# Calculated formation energy, volume per atom and density of crystals that contain platinum

Using SIESTA 5.4.2 with LDA, we calculated the formation energy, volume per atom and density of 10 crystals that contain platinum. Here are the numbers. The mean atomic mass needs no calculation of this kind, since the formula fixes it.

| crystal | structure | formation energy (eV/atom) | volume per atom (Å³) | mean atomic mass (u) | density (g/cm³) |
|---|---|---|---|---|---|
| Co6NiPtSi8 | R3 | -0.694 | 10.86 | 52.00 | 7.951 |
| CoPtRu2Si4 | Pm | -0.647 | 13.00 | 71.06 | 9.079 |
| CoPd2PtSi4 | Pm | -0.678 | 13.53 | 72.40 | 8.886 |
| Li3ZnPt3Sn | Pmm2 | -0.479 | 14.38 | 98.77 | 11.407 |
| Pt2NCl | P-4m2 | -0.013 | 14.65 | 109.90 | 12.453 |
| AuPt7 | Fm-3m | 0.035 | 14.89 | 195.32 | 21.787 |
| Ti4PdPt3Sn4 | P-43m | -0.774 | 19.04 | 113.16 | 9.869 |
| ZrHf2PtS8 | P-1 | -1.399 | 19.91 | 74.98 | 6.255 |
| Pt2TeSe3 | P2/m | -0.298 | 21.09 | 125.78 | 9.906 |
| Y2Pt2SiTe | R3m | -1.117 | 21.80 | 120.61 | 9.188 |

The density is highest for AuPt7 (21.787 g/cm³) and lowest for ZrHf2PtS8 (6.255 g/cm³). The formation energy and the density mostly move together here. A crystal with a higher formation energy usually also has a higher density. The trend does not hold for Co6NiPtSi8 and Y2Pt2SiTe. The formation energy is -0.694 eV/atom for Co6NiPtSi8 and -1.117 eV/atom for Y2Pt2SiTe, while the density is 7.951 g/cm³ for Co6NiPtSi8, which is lower than the 9.188 g/cm³ of Y2Pt2SiTe. Likewise, CoPtRu2Si4 has a higher formation energy than Ti4PdPt3Sn4 (-0.647 eV/atom vs. -0.774 eV/atom) but a density that is lower (9.079 g/cm³ vs. 9.869 g/cm³). The densities may be slightly high, since LDA usually gives volumes slightly smaller than measured.